We calculated the minimum direct gaps of 11 crystals that contain oxygen with HSE06@PBE, running the calculations in GPAW. The table gathers the results. The geometry of each crystal comes from an earlier relaxation with PBEsol, a separate method. The mean atomic mass in the table is not a result of the calculations. It follows directly from the chemical formula.

```
crystal    structure  minimum direct gap (eV)  mean atomic mass (u)
Ca2SiO4         Pnma                     6.18                    25
NbInTe2O2       P2_1                     1.15                    82
MgIn2O4         Imma                     2.91                    45
Ca4SbPO         I4mm                     2.18                    47
SrCaO4          I422                     5.20                    32
KNbO3             Pm                     4.63                    36
NaO             Immm                     4.22                    19
In2CdO4       spinel                     2.57                    58
HfSi2SnO8        I-4                     4.86                    40
YNbSi2O8       I-4m2                     5.00                    30
K2SiO3        Cmc2_1                     5.68                    26
```

Of all the crystals listed, Ca2SiO4 has the largest minimum direct gap and NbInTe2O2 the smallest minimum direct gap, with 6.18 eV and 1.15 eV. Sort the rows by minimum direct gap and the mean atomic mass mostly drops as you go, so a larger minimum direct gap usually means a lower mean atomic mass.

SrCaO4 and NaO run against this tendency. SrCaO4 has the larger minimum direct gap of the two (5.20 eV and 4.22 eV), while its mean atomic mass is higher (32 u and 19 u). If we take only the crystals that contain indium, there are 3 of them, and their mean minimum direct gap is 2.21 eV. The remaining ones come to 4.74 eV.